All density, volume per atom and elastic constant C12 values for the 8 crystals of two elements below were calculated in SIESTA at the BLYP+D3(BJ) level.

| crystal | density (g/cm³) | volume per atom (Å³) | C12 (GPa) |
|---|---|---|---|
| Ba2Si (antifluorite) | 4.0 | 41.799 | 10 |
| Sr2Si (antifluorite) | 3.2 | 35.514 | 12 |
| HgTe (P3_221) | 9.5 | 28.674 | 13 |
| KN3 (R-3m) | 1.7 | 19.869 | 15 |
| Mg2Si (antifluorite) | 2.1 | 20.307 | 29 |
| Mg3Bi2 (P-3m1) | 6.1 | 26.840 | 39 |
| Mg3Sb2 (P-3m1) | 4.2 | 24.982 | 44 |
| Mg3As2 (P-3m1) | 3.7 | 20.180 | 57 |

In general, a higher elastic constant C12 goes along with a smaller volume per atom in this set. This is not without exceptions. Mg3Sb2, whose elastic constant C12 of 44 GPa is higher than that of KN3 (15 GPa), has a volume per atom of 24.982 Å³, which is larger than the 19.869 Å³ of KN3. The elastic constant C12 decreases step by step along the series Mg3As2 57 GPa, Mg3Sb2 44 GPa, Mg3Bi2 39 GPa.